Below: band gap, density and volume per atom for 12 crystals that contain selenium, as calculated with SCAN in GPAW 26.7.0. Mean atomic masses were taken from the formulas, not from the calculations.

```
crystal,structure,band gap (eV),mean atomic mass (u),density (g/cm³),volume per atom (Å³)
BeSe,NiAs type,0.7,43.99,4.936,14.801
MgZnSe2,R-3m,0.8,61.91,5.251,19.576
Cd4Se3S,Cm,1.1,89.83,5.394,27.654
ZnCdSe2,P3m1,1.2,83.93,5.488,25.395
Zn8TeSeS6,Cm,1.4,57.62,4.616,20.729
CsNaSe,half-Heusler,1.9,78.29,3.227,40.291
Ca2Zn2SeS3,P3m1,2.0,48.26,3.135,25.558
Rb2Se,antifluorite,2.2,83.30,3.228,42.851
Mg8TeSeS6,Cm,2.4,37.09,2.542,24.221
Ca2SeS,P4/mmm,2.7,47.80,3.228,24.584
Li2Al2TeSe3,C2,3.1,54.04,3.630,24.724
Mg4Se3S,P-43m,3.4,45.77,3.011,25.247
```

Crystals with a larger band gap mostly had a lower density. Li2Al2TeSe3 and Ca2Zn2SeS3 were one exception. Although Li2Al2TeSe3 had the larger band gap (3.1 eV, against 2.0 eV for Ca2Zn2SeS3), its density of 3.630 g/cm³ was higher than the 3.135 g/cm³ of Ca2Zn2SeS3.

At the top of the range for band gap stood Mg4Se3S with 3.4 eV, and at the bottom stood BeSe with 0.7 eV. The 4 crystals that contain zinc had a mean band gap of 1.4 eV. The others had a mean of 2.2 eV.